Comparing density and band gap across crystals of three elements

For 11 crystals of three elements, we compute the density and band gap with PBEsol, using VASP 6.6.1, and collect the results in the table below.

| crystal | density (g/cm³) | band gap (eV) |
|---|---|---|
| Zr2TeS (R-3m) | 6.858 | 0.00 |
| Ga8Sb3As5 (R3m) | 5.417 | 0.00 |
| Ga8Sb5P3 (R3m) | 5.182 | 0.00 |
| Tl2SnS4 (C2/m) | 6.505 | 0.00 |
| GeSbTe3 (R3m) | 6.636 | 0.00 |
| AlGa3Sb4 (Amm2) | 5.228 | 0.17 |
| Ga4SbP3 (P-43m) | 4.653 | 0.34 |
| YCuCl4 (P4/mmm) | 3.791 | 0.81 |
| GaAlAs2 (R3m) | 4.483 | 0.82 |
| AlGa3P4 (Pmm2) | 3.707 | 1.47 |
| CaSiH6 (P1) | 1.679 | 2.00 |

- If we split the table, the 5 crystals that contain antimony reach a mean band gap of 0.10 eV, and the rest reach 0.85 eV.
- The band gap and the density mostly move in opposite directions: a larger band gap usually comes with a lower density.
- The trend breaks for AlGa3Sb4 and Ga8Sb5P3. Although the band gap of AlGa3Sb4 is larger (0.17 eV, compared with 0.00 eV for Ga8Sb5P3), the density of AlGa3Sb4 is higher (5.228 g/cm³, compared with 5.182 g/cm³).

The band gaps here come from PBEsol, which usually underestimates them relative to measurement.